**Densities of states near the Fermi level across a set of crystals of three elements**

Using LDA calculations run in Quantum ESPRESSO, the densities of states near the Fermi level were determined for 20 crystals of three elements. The results are shown below. Before these calculations, the structures were relaxed with a different method, r2SCAN+D3(BJ). Of the quantities in the table, the mean atomic mass is the one that follows from the formula rather than from a calculation.

| crystal | DOS within 0.2 eV of the Fermi level (states/eV per atom) | mean atomic mass (u) |
|---|---|---|
| Sn2CS2 (I4/mmm) | 0.280 | 62.7 |
| Ga2GeTe4 (R-3m) | 0.475 | 103.2 |
| NbNCl (Pmn2_1) | 0.390 | 47.5 |
| ZrSnTe4 (P-3m1) | 0.367 | 120.1 |
| TaMoS4 (P-6m2) | 0.406 | 67.5 |
| NbMoS4 (P-6m2) | 0.454 | 52.8 |
| ReWS4 (Cm) | 0.460 | 83.0 |
| MoPI (P6_3mc) | 0.297 | 84.6 |
| GeSnSe4 (P2/m) | 0.213 | 84.5 |
| NbMoSe4 (Cm) | 0.600 | 84.1 |
| VClO (Pmmn) | 0.991 | 34.1 |
| Pt2Se3S (Pm) | 0.158 | 109.9 |
| Sc2GeTe4 (R-3m) | 0.934 | 96.1 |
| ZrTeS2 (Pm) | 0.098 | 70.7 |
| TaSeS (R3m) | 0.784 | 97.3 |
| AuO2F6 (P-1) | 0.869 | 38.1 |
| Na5PF2 (P4/mmm) | 0.080 | 23.0 |
| Al2GeTe4 (R-3m) | 0.453 | 91.0 |
| Ti2PTe2 (R-3m) | 0.461 | 76.4 |
| NbBrN (Pmn2_1) | 0.459 | 62.3 |

The two ends of the range in density of states near the Fermi level are marked by VClO, with 0.991 states/eV per atom, and by Na5PF2, with 0.080 states/eV per atom. Neither a rising nor a falling tendency of the density of states near the Fermi level with the mean atomic mass can be made out in these data. The mean atomic mass is nearly identical for GeSnSe4 and NbMoSe4, at 84.5 u and 84.1 u, but their density of states near the Fermi level differs markedly, being 0.213 states/eV per atom and 0.600 states/eV per atom respectively.